Debye temperature, Young's modulus and minimum direct gap in a set of crystals that contain cadmium

What follows is a table of Debye temperature, Young's modulus and minimum direct gap for 14 crystals that contain cadmium, computed with PBE in the unnamed plane-wave code.

```
crystal,elastic Debye temperature (K),Young's modulus (GPa),minimum direct gap (eV)
Cd3Te2Se (P3m1),163.50,36.7,0.249
MgCd2O3 (P3m1),286.08,66.4,0.323
Mg2Cd4TeS5 (P3m1),227.74,45.4,0.361
Cd6TeSe2S3 (Cm),189.45,41.3,0.444
ZnCd3Se4 (P-43m),198.78,46.4,0.609
Cd2PbSe2S (P-3m1),214.41,64.5,0.944
MgZnCd2S2O2 (Amm2),254.91,50.2,1.094
CaCdPF (P4/nmm),280.14,59.0,1.141
MgCd2Se2S (I-4m2),211.62,43.4,1.274
ZnCdP4 (F222),332.62,76.8,1.590
Mg3CdO4 (P2/m),621.48,207.7,1.833
NbVZnCdO7 (P1),338.72,73.8,2.864
CdF2 (fluorite),292.64,72.5,3.474
CdCO3 (R-3c),377.26,85.4,3.611
```

Mg3CdO4 has the highest Debye temperature here (621.48 K), and Cd3Te2Se the lowest (163.50 K). In general, a higher Young's modulus comes with a higher Debye temperature in this table. An exception shows up with Cd2PbSe2S, whose Young's modulus of 64.5 GPa is higher than that of MgZnCd2S2O2 (50.2 GPa). Its Debye temperature, 214.41 K, is nonetheless lower than the 254.91 K of MgZnCd2S2O2.